**Calculated values for point defects in crystals that contain carbon, maximum gap near the Fermi level, change in volume per atom and distance to the site's neighbours**

For 7 point defects in crystals that contain carbon we calculated the maximum gap near the Fermi level, change in volume per atom and distance to the site's neighbours with PBEsol, using ABINIT. The results are collected in the table below.

```
crystal  crystal structure                                                             defect  max. gap near the Fermi level (eV)  change in volume (%)  mean distance to neighbours (Å)
SiSn3C4              P-43m                                          P-doped, cell of 32 atoms                               1.175                  3.35                           2.4147
B4C                   R-3m                                                           8.33% Si                               1.360                  7.63                           1.9647
TiSiC2                P3m1                                          V-doped, cell of 36 atoms                               0.922                 -0.58                           1.9182
TiSi5C6               P3m1                                                              20% P                               0.469                 -0.54                           1.8601
SiC                   P3m1                                                              20% P                               0.958                 -1.61                           1.8427
SiC7                 P-42m  As-doped, −1% biaxial strain in the (001) plane, cell of 32 atoms                               2.367                  0.68                           1.7984
C                  diamond                                         Si-doped, cell of 32 atoms                               3.600                  5.02                           1.7478
```

The table shows a positive tendency between change in volume per atom and maximum gap near the Fermi level. A larger change in volume per atom mostly comes with a larger maximum gap near the Fermi level. When TiSi5C6 with 20% P and SiC with 20% P are compared, the tendency is reversed: TiSi5C6 with 20% P has the larger change in volume per atom, -0.54 % against -1.61 %, yet its maximum gap near the Fermi level is smaller, 0.469 eV against 0.958 eV.